The table below lists the density of states near the Fermi level and work function of 15 films with (100) faces, calculated with r2SCAN+rVV10 in VASP 6.6.1. Before the calculations, each structure was relaxed using PBE.

| crystal | crystal structure | film | DOS within 0.2 eV of the Fermi level (states/eV per atom) | work function (eV) |
|---|---|---|---|---|
| MnCrB8(100) | C2/m | 10.8 Å | 0.158 | 5.398 |
| TaPd3(100) | I4/mmm | 3.9 Å | 1.087 | 4.976 |
| IrMo(100) | Pmma | 8.9 Å | 0.837 | 4.948 |
| NbMoAs4(100) | C2/m | 12.6 Å | 0.424 | 4.903 |
| WGe2(100) | I4/mmm | 8.4 Å | 0.498 | 4.884 |
| Ni2SiGe(100) | P2_1 | 14.0 Å | 0.385 | 4.739 |
| Ni2PI(100) | Pmn2_1 | 7.0 Å | 0.631 | 4.536 |
| TiAl4(100) | C2/m | 7.2 Å | 0.665 | 4.513 |
| Al4RuMo(100) | Cmmm | 9.1 Å | 0.816 | 4.462 |
| In2Au(100) | P4/nmm | 8.9 Å | 0.414 | 4.316 |
| TiW2(100) | Fmmm | 9.5 Å | 1.068 | 4.198 |
| YPd2Sb2(100) | P4/nmm | 4.5 Å | 0.317 | 4.085 |
| ScTaRu2Si2(100) | Pmn2_1 | 4.0 Å | 0.627 | 4.029 |
| LaNi2B2C(100) | I4/mmm | 3.8 Å | 0.534 | 3.912 |
| CaAg(100) | Cmcm | 6.2 Å | 0.620 | 3.343 |

Knowing the density of states near the Fermi level of a crystal in this table says little about its work function. Of all entries, TaPd3(100) has the highest density of states near the Fermi level (1.087 states/eV per atom) and MnCrB8(100) the lowest (0.158 states/eV per atom). Although the density of states near the Fermi level of Ni2PI(100) (0.631 states/eV per atom) nearly equals that of CaAg(100) (0.620 states/eV per atom), the work function differs clearly, 4.536 eV for Ni2PI(100) and 3.343 eV for CaAg(100).